## Results table: heat capacity at 300 K, elastic constant C33 and transverse speed of sound of crystals of three elements

Calculated with PET-OMAD-S in UPET 0.3.1, the heat capacity at 300 K, elastic constant C33 and transverse speed of sound of 8 crystals of three elements are collected in the table below.

| crystal | structure | isobaric heat capacity at 300 K (J/(K·mol of atoms)) | C33 (GPa) | transverse speed of sound (km/s) |
|---|---|---|---|---|
| LiInTe2 | I-42d | 24 | 39.7 | 1.6 |
| Sc2AlN3 | I4/mmm | 19 | 397.1 | 6.2 |
| AgInTe2 | I-42d | 25 | 53.7 | 1.6 |
| Al4AsP3 | P-4m2 | 21 | 115.0 | 3.9 |
| Al2GaN3 | I4/mmm | 18 | 391.6 | 5.9 |
| ZrSiO4 | I4_1/amd | 17 | 448.8 | 4.6 |
| Ga2BP3 | P3m1 | 20 | 221.4 | 3.8 |
| NaSbTe2 | R-3m | 26 | 45.1 | 1.7 |

The highest elastic constant C33 in the table belongs to ZrSiO4 (448.8 GPa), the lowest to LiInTe2 (39.7 GPa). Crystals with a higher elastic constant C33 mostly have a lower heat capacity at 300 K, though not in every case. Compare Sc2AlN3 with Al2GaN3. The elastic constant C33 of Sc2AlN3 is higher (397.1 GPa against 391.6 GPa), yet its heat capacity at 300 K (19 J/(K·mol of atoms)) is higher than that of Al2GaN3 (18 J/(K·mol of atoms)). The 3 crystals that contain tellurium have a mean elastic constant C33 of 46.2 GPa. The others average 314.8 GPa.